Computed outward shift of the neighbours, maximum shift of a host atom and defect formation energy, point defects in crystals that contain tungsten

Given: the outward shift of the neighbours, maximum shift of a host atom and defect formation energy of 11 point defects in crystals that contain tungsten, as calculated with SevenNet-0 in SevenNet.

\begin{tabular}{lrrrrr}
\hline
crystal & crystal structure & defect & mean outward shift of neighbours (Å) & max. shift of a host atom (Å) & defect formation energy (eV) \\
\hline
WSiGe & Pm & Si vacancy (next to 4 Ge, 1 Si and 5 W), cell of 23 atoms & -0.02 & 0.41 & 0.745 \\
NbWC2 & P-6m2 & W vacancy, cell of 31 atoms & 0.01 & 0.21 & 1.993 \\
HfWN & P31m & Hf-on-W antisite, cell of 27 atoms & 0.04 & 0.14 & -1.107 \\
WMoN2 & P6\_3/mmc & N vacancy, cell of 31 atoms & -0.04 & 0.10 & 1.165 \\
WSe2 & – & Se vacancy, sheet, cell of 35 atoms & 0.03 & 0.10 & 1.442 \\
Al2WMo5 & P-4m2 & W vacancy, cell of 31 atoms & 0.01 & 0.08 & 1.948 \\
Al10WMo & P312 & Mo-on-Al antisite (site 2 of 5), cell of 48 atoms & -0.01 & 0.07 & -0.621 \\
TiWC2 & R-3m & Ti vacancy, cell of 27 atoms & 0.05 & 0.07 & 5.442 \\
ZrHfW4 & F-43m & W vacancy, cell of 23 atoms & -0.05 & 0.06 & 2.798 \\
WSi2 & I4/mmm & W vacancy, cell of 26 atoms & -0.04 & 0.06 & 1.787 \\
W2MoSi5Ge & Cm & Ge-on-Si antisite (next to 3 Mo, 5 Si and 2 W), cell of 27 atoms & 0.02 & 0.04 & 0.607 \\
\hline
\end{tabular}

The highest defect formation energy belongs to the Ti vacancy in TiWC2, at 5.442 eV, and the lowest defect formation energy to the Hf-on-W antisite in HfWN, at -1.107 eV. Sorting by maximum shift of a host atom does not sort the crystals by defect formation energy in any clear way.